### Calculated density and mean nearest-neighbour distance of crystals that contain germanium

We report here the density and mean nearest-neighbour distance of 8 crystals that contain germanium, each calculated with MACE-MPA-0 in MACE 0.3.16.

| crystal | structure | density (g/cm³) | mean nearest-neighbour distance (Å) |
|---|---|---|---|
| TiNiGe | Pnma | 7.024 | 2.458 |
| PdPt5SiGe2 | Pm | 15.014 | 2.483 |
| Ti2SiGeN4O2 | P1 | 3.112 | 1.760 |
| GePb | I-4m2 | 8.856 | 2.985 |
| VSiGe | F222 | 6.185 | 2.527 |
| SiGeN2O | Cm | 3.660 | 1.721 |
| Si4Ge11Sn | Pm | 4.584 | 2.437 |
| Ag2GePbSe4 | I-4 | 5.643 | 2.560 |

There is a clear tendency for the density to be higher in crystals whose mean nearest-neighbour distance is larger. Exceptions do occur. Ag2GePbSe4 has a larger mean nearest-neighbour distance than TiNiGe (2.560 Å against 2.458 Å), yet its density is lower (5.643 g/cm³ against 7.024 g/cm³).